## Mean nearest-neighbour distance, shear modulus and Poisson's ratio across crystals that contain vanadium

Using UPET with PET-MAD-S 1.6, the mean nearest-neighbour distance, shear modulus and Poisson's ratio were calculated for 11 crystals that contain vanadium, and the results are collected below.

```
crystal   structure  mean nearest-neighbour distance (Å)  shear modulus (GPa)  Poisson's ratio
NbVB4          Immm                               1.9582                205.2             0.14
ScVN2          R-3m                               2.1116                162.2             0.24
NbV2CN2          Pm                               1.9644                151.1             0.26
Nb2V2N5          Cm                               2.0105                135.0             0.25
VPdPt          Pmmm                               2.6688                 90.2             0.31
TaVSi2         Pmmm                               2.5377                 82.0             0.28
VMoSi2         Pmmm                               2.5143                 78.3             0.31
NbVCN         P-6m2                               2.0402                 77.9             0.35
TaVRe2         P2/m                               2.6498                 72.8             0.34
VAlPb2O6       Amm2                               1.9445                 57.0             0.28
Na2VBiO6         R3                               1.9936                 36.8             0.30
```

- In general, the shear modulus is lower where the Poisson's ratio is higher, although the trend is not strict.
- VPdPt and VAlPb2O6 run against this tendency. The Poisson's ratio of VPdPt is higher (0.31 against 0.28), yet its shear modulus is higher (90.2 GPa against 57.0 GPa).
- Among the crystals listed, NbVCN has the highest Poisson's ratio (0.35) and NbVB4 the lowest (0.14).